The following table gives calculated minimum direct gaps for 10 crystals that contain selenium. The calculations used HSE06@PBE as implemented in GPAW 26.7.0. The crystal structures were relaxed beforehand with rev-vdW-DF2. The mean atomic mass is determined by the formula and is independent of the calculations.

```
crystal    structure  mean atomic mass (u)  minimum direct gap (eV)
PtSnSe2S2       P2/m                 89.31                    0.973
ZrPtSe2S2         Pm                 84.73                    1.308
WMoSe4          Pmmn                 99.28                    1.556
Sn3SeS2         C2/m                 83.20                    0.532
Mo4Te3Se5         Pm                 96.79                    1.261
WMoTe2SeS       P3m1                107.67                    1.262
ZrSnSe4        P-3m1                 87.64                    1.661
MgPbSe2          R3m                 97.36                    2.418
ZnGeSeS        P-6m2                 62.26                    1.241
Ga2SeS           R3m                 62.62                    1.897
```

Knowing the mean atomic mass of one of these crystals gives little indication of its minimum direct gap.